This table holds calculated electron affinity and minimum direct gap for 9 single layers that contain chlorine. The method is HSE06@PBE, and the program is GPAW. Before these calculations, the structures had been relaxed with PBEsol.

```
crystal,electron affinity (eV),minimum direct gap (eV)
CdBiClO2,3.402,4.418
ZnSnCl6,4.409,4.573
LiNbCl6,4.573,3.866
HgGeCl6,4.626,3.798
CdGeCl6,4.642,4.054
NbAgCl6,4.669,3.160
CdBiSe2Cl,4.713,1.461
RbNbCl6,4.763,3.804
GaClO,6.453,2.771
```

The minimum direct gap ranges from 1.461 eV for CdBiSe2Cl up to 4.573 eV for ZnSnCl6. Crystals with a larger minimum direct gap mostly have a smaller electron affinity. RbNbCl6 and NbAgCl6 go against this. RbNbCl6 has the larger minimum direct gap, 3.804 eV to 3.160 eV, while its electron affinity of 4.763 eV is larger than the 4.669 eV of NbAgCl6.